Maximum atomic spin moment and gap between filled and empty levels for point defects in crystals that contain titanium

Here we collect 6 point defects in crystals that contain titanium. For each one the table gives the maximum atomic spin moment and gap between filled and empty levels, calculated with WC using GPAW. Before running these calculations, we relaxed all structures with r2SCAN.

| crystal | crystal structure | defect | max. spin moment of an atom (μB) | gap between filled and empty levels (eV) |
|---|---|---|---|---|
| SrTi2PbO6 | Pmm2 | 8.33% N | 0.2 | 0.112 |
| HfTiAl4O10 | Amm2 | 5% N | 0.2 | 0.096 |
| Li2Ti6O13 | C2/m | 7.69% N | 0.3 | 0.077 |
| BaTiSi3O9 | P-6c2 | Li interstitial, cell of 29 atoms | 0.7 | 0.062 |
| MgTiO3 | – | Ti-on-Mg antisite, sheet, cell of 30 atoms | 0.7 | 0.000 |
| TiSiO4 | F-43m | V-doped, cell of 24 atoms | 0.7 | 0.000 |

If you compare pairs of crystals, the one with the larger maximum atomic spin moment mostly has the smaller gap between filled and empty levels.